Computed minimum direct gaps of crystals that contain oxygen

For 19 crystals that contain oxygen we compute the minimum direct gaps with PBEsol in GPAW. The table gives the values. A relaxation with PBE precedes these calculations and fixes the structures. The formula fixes the mean atomic mass, so this column is not a calculated result.

<table>
<tr><th>crystal</th><th>mean atomic mass (u)</th><th>minimum direct gap (eV)</th></tr>
<tr><td>Na2CO3 (C2/m)</td><td>17.66</td><td>3.796</td></tr>
<tr><td>VAlO4 (I-4m2)</td><td>23.65</td><td>0.723</td></tr>
<tr><td>LiNbO3 (P4/mbm)</td><td>29.57</td><td>2.048</td></tr>
<tr><td>Al4CdSnO8 (F-43m)</td><td>33.36</td><td>1.575</td></tr>
<tr><td>Al2GaInO6 (P-6m2)</td><td>33.45</td><td>1.810</td></tr>
<tr><td>ScGa3O6 (Cm)</td><td>35.01</td><td>2.433</td></tr>
<tr><td>BaSr2Ti3O9 (Cmmm)</td><td>40.01</td><td>1.981</td></tr>
<tr><td>Sr2ZrTiO6 (P4mm)</td><td>41.03</td><td>2.550</td></tr>
<tr><td>Sr3MgNb2O9 (P-3m1)</td><td>41.13</td><td>2.940</td></tr>
<tr><td>LuInSi2O7 (C2)</td><td>41.63</td><td>3.261</td></tr>
<tr><td>AlGaIn2O6 (R3)</td><td>42.23</td><td>2.057</td></tr>
<tr><td>InHO (Fddd)</td><td>43.94</td><td>2.108</td></tr>
<tr><td>Hf2SiGeO8 (R3m)</td><td>48.81</td><td>4.544</td></tr>
<tr><td>Ti2SnPbO6 (P4/mmm)</td><td>51.76</td><td>1.288</td></tr>
<tr><td>HfSn3O8 (Cmmm)</td><td>55.22</td><td>1.563</td></tr>
<tr><td>WO3 (P6/mmm)</td><td>57.96</td><td>1.274</td></tr>
<tr><td>HfSnO4 (Cmmm)</td><td>60.20</td><td>2.080</td></tr>
<tr><td>KBiO2 (C2/c)</td><td>70.02</td><td>1.807</td></tr>
<tr><td>Hf2N2O (Cc)</td><td>80.20</td><td>2.332</td></tr>
</table>

In this table the minimum direct gap and the mean atomic mass show no clear relation. The minimum direct gap barely separates LiNbO3 (2.048 eV) from HfSnO4 (2.080 eV), while the mean atomic mass does: 29.57 u against 60.20 u.